**Ionisation energy, electron affinity and band gap computed for a set of films that contain oxygen**

Below are calculated ionisation energy, electron affinity and band gap for 12 films that contain oxygen. The method throughout is PBEsol, and the code is VASP. We did not relax the structures again here. They come from an earlier relaxation with PBE.

```
crystal,crystal structure,film,ionisation energy (eV),electron affinity (eV),band gap (eV)
HfO2(100),rutile,12.1 Å,7.7,3.83,3.90
ZrHfO4(100),I-4m2,6.0 Å,6.5,2.94,3.58
Al2O3(10-11),R-3c,4.0 Å,7.1,3.80,3.30
NbBO4(110),I4_1/amd,4.4 Å,7.8,5.46,2.38
Ta2O5(100),Cmmm,9.7 Å,6.2,3.99,2.18
TaNO(001),P2_1/c,7.7 Å,6.9,4.99,1.90
NbNO(110),I4_1md,7.0 Å,6.4,4.54,1.82
Lu2Si3N4O3(100),P-42_1m,11.4 Å,4.8,3.38,1.41
SnSiO4(010),Cmmm,9.8 Å,7.1,5.85,1.20
ZnO(11-20),wurtzite,9.9 Å,6.2,4.98,1.18
HfSiO4(110),F-43m,11.7 Å,5.5,4.68,0.85
Sr2RuMoO6(100),I4/m,11.2 Å,4.1,3.93,0.15
```

If you sort by ionisation energy, you will see the band gap climb along with it for most of the crystals, though not for every one. An exception to watch for is SnSiO4(010). Its ionisation energy of 7.1 eV is above the 6.2 eV of Ta2O5(100), and still its band gap (1.20 eV) is smaller than that of Ta2O5(100) (2.18 eV). No crystal in the table has a band gap above that of HfO2(100) (3.90 eV) or below that of Sr2RuMoO6(100) (0.15 eV). Although HfO2(100) and NbBO4(110) are close in ionisation energy (7.7 eV and 7.8 eV), they are well apart in band gap (3.90 eV and 2.38 eV). Split the table in two: the 3 crystals that contain silicon average 1.15 eV in band gap, and the rest average 2.27 eV.